Below are the electron affinity, minimum direct gap and ionisation energy of 8 films that contain zinc. These were computed, not measured. We used LDA as run in CP2K. A prior relaxation with HSE06 supplied the crystal structures.

<table>
<tr><th>crystal</th><th>crystal structure</th><th>film</th><th>electron affinity (eV)</th><th>minimum direct gap (eV)</th><th>ionisation energy (eV)</th></tr>
<tr><td>Y2ZnNiO6(11-20)</td><td>R-3</td><td>10.9 Å</td><td>5.99</td><td>0.495</td><td>6.479</td></tr>
<tr><td>Zn3HgS4(11-20)</td><td>P3m1</td><td>5.8 Å</td><td>4.16</td><td>2.011</td><td>6.171</td></tr>
<tr><td>Mg2ZnCdO4(11-20)</td><td>P3m1</td><td>6.7 Å</td><td>4.36</td><td>1.510</td><td>5.871</td></tr>
<tr><td>Zn2GaNO2(100)</td><td>Cmc2_1</td><td>4.8 Å</td><td>4.14</td><td>1.662</td><td>5.803</td></tr>
<tr><td>ZnAlNO(100)</td><td>Pca2_1</td><td>5.5 Å</td><td>3.58</td><td>2.116</td><td>5.676</td></tr>
<tr><td>Zn2Cd3Te3S2(11-20)</td><td>R3m</td><td>8.5 Å</td><td>4.13</td><td>1.461</td><td>5.592</td></tr>
<tr><td>HgZnTe2(110)</td><td>I-42d</td><td>6.7 Å</td><td>3.96</td><td>1.299</td><td>5.262</td></tr>
<tr><td>Zn4CdTeSe4(010)</td><td>Imm2</td><td>4.1 Å</td><td>3.60</td><td>1.589</td><td>5.191</td></tr>
</table>

We saw a tendency in the table. Where the ionisation energy was higher, the electron affinity was mostly larger too. The tendency failed for ZnAlNO(100) and HgZnTe2(110). ZnAlNO(100) had a higher ionisation energy (5.676 eV against 5.262 eV). But its electron affinity of 3.58 eV was smaller than the 3.96 eV of HgZnTe2(110). The ionisation energy was highest for Y2ZnNiO6(11-20) (6.479 eV) and lowest for Zn4CdTeSe4(010) (5.191 eV). The 3 crystals that contain tellurium had a mean ionisation energy of 5.348 eV. The others averaged 6.000 eV.